## Table of Fermi velocity and density of states near the Fermi level for crystals of space group Pmmm

The table below lists the Fermi velocity and density of states near the Fermi level of 7 crystals of space group Pmmm, calculated with rev-vdW-DF2 in VASP 6.6.1. Structural relaxation had been performed separately, with PBEsol, before the values reported here were computed.

| crystal | mean Fermi velocity (×10⁵ m/s) | DOS within 0.2 eV of the Fermi level (states/eV per atom) |
|---|---|---|
| NbCoAgRh | 3.665 | 0.275 |
| NbCoAgRu | 2.759 | 0.697 |
| NbCoCuAg | 3.496 | 0.868 |
| MnCoNiPt | 2.535 | 1.125 |
| CoNiPtW | 2.224 | 1.315 |
| CoNiCuPt | 2.277 | 1.385 |
| CoNiPtRu | 2.635 | 1.680 |

The crystals CoNiPtRu and NbCoAgRh mark the two ends of the range in density of states near the Fermi level, with 1.680 states/eV per atom and 0.275 states/eV per atom, respectively. Crystals with a higher density of states near the Fermi level tend to have a lower Fermi velocity, although the relation is not strict. Against this tendency, CoNiPtRu has a higher density of states near the Fermi level than CoNiPtW (1.680 states/eV per atom and 1.315 states/eV per atom) but a higher Fermi velocity (2.635 ×10⁵ m/s and 2.224 ×10⁵ m/s). A comparison of group means shows that the 4 crystals that contain platinum average 1.376 states/eV per atom in density of states near the Fermi level, and the others 0.613 states/eV per atom. Whether all of these crystals can actually be made is not addressed by calculations of this kind. Several exist only on paper.